Crystals of space group P2_1/m that contain oxygen: minimum direct gap and mean nearest-neighbour distance

None of the numbers in this table were measured. They are the minimum direct gap and mean nearest-neighbour distance of 12 crystals of space group P2_1/m that contain oxygen, computed with r2SCAN in the unnamed plane-wave code. Unlike the other columns, the mean atomic mass requires no calculation of the crystal. The formula alone fixes it.

| crystal | minimum direct gap (eV) | mean nearest-neighbour distance (Å) | mean atomic mass (u) |
|---|---|---|---|
| Sc2Si2O7 | 5.140 | 1.691 | 23 |
| CsPH2O4 | 6.089 | 1.467 | 29 |
| BeGa2O4 | 3.648 | 1.731 | 30 |
| GeSO3 | 3.909 | 1.638 | 31 |
| Y2Si2O7 | 6.106 | 1.725 | 31 |
| CdSO3 | 3.850 | 1.689 | 38 |
| TaVO5 | 2.118 | 1.784 | 45 |
| BaTiO3 | 4.477 | 1.976 | 47 |
| TaNbO5 | 3.365 | 1.874 | 51 |
| PbTiO3 | 3.386 | 1.915 | 61 |
| NaBiO2 | 2.247 | 2.183 | 66 |
| PbSeO3 | 3.451 | 1.859 | 67 |

Of all the crystals in the table, Y2Si2O7 has the largest minimum direct gap, at 6.106 eV, and TaVO5 has the smallest, at 2.118 eV. The mean atomic mass and the minimum direct gap are broadly linked in an inverse way, in that crystals with a higher mean atomic mass mostly show a smaller minimum direct gap. Compare PbSeO3 and TaVO5: the mean atomic mass is higher for PbSeO3 (67 u, against 45 u), while the minimum direct gap is larger (3.451 eV, against 2.118 eV). A further exception appears with BaTiO3 and BeGa2O4. The mean atomic mass of BaTiO3 is higher, at 47 u compared with 30 u for BeGa2O4, but its minimum direct gap, 4.477 eV, is larger than that of BeGa2O4, which is 3.648 eV.